**Minimum direct gap, shear modulus, bulk modulus and mean nearest-neighbour distance of crystals of space group P4mm from calculation**

The table lists the minimum direct gap, shear modulus, bulk modulus and mean nearest-neighbour distance of 8 crystals of space group P4mm, calculated with r2SCAN in the unnamed plane-wave code.

\begin{tabular}{lrrrr}
\hline
crystal & minimum direct gap (eV) & shear modulus (GPa) & bulk modulus (GPa) & mean nearest-neighbour distance (Å) \\
\hline
NaTi2BiO6 & 2.9 & 34.3 & 73.50 & 1.95 \\
HfTiPb2O6 & 3.3 & 50.9 & 121.00 & 2.04 \\
ZrTiPb2O6 & 3.4 & 46.5 & 107.65 & 2.06 \\
GeSnO2 & 2.4 & 23.3 & 42.16 & 2.11 \\
Ba2TiPbO6 & 2.0 & 77.8 & 126.01 & 2.14 \\
CaSnO2 & 2.2 & 13.5 & 37.20 & 2.19 \\
BaSnO2 & 1.7 & 23.4 & 48.59 & 2.31 \\
La2AsClF2 & 0.6 & 34.8 & 76.70 & 2.69 \\
\hline
\end{tabular}

Ordered by shear modulus, the crystals fall in exactly the same sequence as when ordered by bulk modulus, with no exception. Of the crystals listed, Ba2TiPbO6 has the highest shear modulus (77.8 GPa) and CaSnO2 the lowest (13.5 GPa).